The table lists the band gap and effective electron mass of 15 crystals of three elements, which we calculate with MS2 in GPAW. A relaxation with r2SCAN provides the crystal structures used here. The calculations do not produce the mean atomic mass, which follows from the chemical formula.

\begin{tabular}{lrrr}
\hline
crystal & mean atomic mass (u) & band gap (eV) & electron mass (mₑ) \\
\hline
YAl3F12 (Im-3m) & 24.86 & 7.6 & 0.575 \\
SiCO4 (P321) & 17.35 & 6.5 & 0.600 \\
GaPO4 (I-4) & 27.45 & 5.3 & 0.552 \\
CaHfO3 (cubic perovskite) & 53.31 & 4.0 & 0.499 \\
VBO4 (I-4) & 20.96 & 3.2 & 2.608 \\
HfSiO4 (P-4m2) & 45.10 & 2.8 & 0.342 \\
CaTiO3 (cubic perovskite) & 27.19 & 2.3 & 0.580 \\
CaSnO3 (cubic perovskite) & 41.36 & 2.2 & 0.226 \\
LiInO2 (I4\_1/amd) & 38.44 & 2.1 & 0.289 \\
SrSnO3 (cubic perovskite) & 50.87 & 1.8 & 0.205 \\
K5LiSe3 (P-62m) & 48.82 & 1.8 & 0.338 \\
MnHO2 (P2\_1/c) & 21.99 & 1.5 & 1.629 \\
HfGeO4 (P-4m2) & 52.52 & 1.4 & 0.258 \\
AlGa2As3 (Cc) & 65.20 & 1.4 & 0.175 \\
LiInS2 (I4\_1/amd) & 46.47 & 1.4 & 0.495 \\
\hline
\end{tabular}

VBO4 has the largest effective electron mass in the table (2.608 mₑ), and AlGa2As3 has the smallest effective electron mass (0.175 mₑ). The mean atomic mass mostly decreases as the effective electron mass increases: a larger effective electron mass usually comes with a lower mean atomic mass. Compared with CaSnO3, CaHfO3 has a larger effective electron mass (0.499 mₑ against 0.226 mₑ) but a higher mean atomic mass (53.31 u against 41.36 u), contrary to the trend.